## Calculated values of volume per atom and density for crystals that contain carbon

The table below lists the volume per atom and density of 8 crystals that contain carbon, as they were calculated with r2SCAN in the unnamed plane-wave code.

```
crystal     structure  volume per atom (Å³)  density (g/cm³)
Si4Ge5Sn2C       P3m1                  21.7            4.615
Si7C             C2/m                  17.3            2.496
Si9SnC2            Cm                  16.8            3.257
TiAlMoC         P-3m1                  13.5            5.628
ZrHf3C4         Pm-3m                  12.6           11.085
ZrTiC2           R-3m                  11.6            5.828
Ta2Nb3MoC6       P3m1                  11.1           10.123
TaNbMoC3         I4mm                  10.9           10.278
```

The volume per atom ranged from 10.9 Å³ for TaNbMoC3 to 21.7 Å³ for Si4Ge5Sn2C. The density and the volume per atom largely ran against each other: a higher density usually came with a smaller volume per atom.

An exception was found in ZrHf3C4 and Ta2Nb3MoC6. Although the density was higher for ZrHf3C4 (11.085 g/cm³) than for Ta2Nb3MoC6 (10.123 g/cm³), the volume per atom of ZrHf3C4 was larger: 12.6 Å³ against 11.1 Å³. Density is the mean atomic mass divided by the volume per atom. For ZrHf3C4 the volume per atom was the larger, but the mean atomic mass was 84.3 u against 67.4 u for Ta2Nb3MoC6, and this heavier mass made ZrHf3C4 the denser of the two. The mean volume per atom was 18.6 Å³ for the 3 crystals that contain silicon and 11.9 Å³ for the others.